The table lists the volume per atom, density and band gap of 11 crystals that contain bismuth, calculated with PBE+D3(BJ) in the unnamed code. Unlike the other columns, the mean atomic mass is not a result of the calculations but of the formula.

<table>
<tr><th>crystal</th><th>structure</th><th>volume per atom (Å³)</th><th>density (g/cm³)</th><th>band gap (eV)</th><th>mean atomic mass (u)</th></tr>
<tr><td>Cs2AgBiBr6</td><td>Fm-3m</td><td>36.1</td><td>4.9</td><td>1.25</td><td>106.2</td></tr>
<tr><td>Bi7Sb</td><td>R3m</td><td>34.4</td><td>9.6</td><td>0.68</td><td>198.1</td></tr>
<tr><td>Bi2Te3</td><td>tetradymite</td><td>33.6</td><td>7.9</td><td>0.26</td><td>160.2</td></tr>
<tr><td>Bi2Se3</td><td>tetradymite</td><td>28.2</td><td>7.7</td><td>0.16</td><td>131.0</td></tr>
<tr><td>BiTe</td><td>P-3m1</td><td>33.8</td><td>8.3</td><td>0.07</td><td>168.3</td></tr>
<tr><td>Sr2Si4Bi</td><td>P4/mmm</td><td>26.8</td><td>4.4</td><td>0.00</td><td>70.9</td></tr>
<tr><td>InBi</td><td>P4/nmm</td><td>29.4</td><td>9.1</td><td>0.00</td><td>161.9</td></tr>
<tr><td>Bi2Br3</td><td>P-3m1</td><td>32.0</td><td>6.8</td><td>0.00</td><td>131.5</td></tr>
<tr><td>BiH2</td><td>CdI2 type</td><td>13.9</td><td>8.4</td><td>0.00</td><td>70.3</td></tr>
<tr><td>BiTe</td><td>rock salt</td><td>33.0</td><td>8.5</td><td>0.00</td><td>168.3</td></tr>
<tr><td>ZrBiSe3</td><td>P3m1</td><td>27.2</td><td>6.6</td><td>0.00</td><td>107.4</td></tr>
</table>

Density: maximum 9.6 g/cm³ (Bi7Sb), minimum 4.4 g/cm³ (Sr2Si4Bi). Crystals with a higher mean atomic mass mostly have a higher density as well.

Counterexample: Bi2Br3 and BiH2. Mean atomic mass: 131.5 u and 70.3 u. Density: 6.8 g/cm³ and 8.4 g/cm³. So Bi2Br3 has the higher mean atomic mass and yet the lower density. Volume per atom: 32.0 Å³ for Bi2Br3, 13.9 Å³ for BiH2. Since density equals mean atomic mass over volume per atom, the larger volume of Bi2Br3 makes it less dense than BiH2 despite its heavier atoms.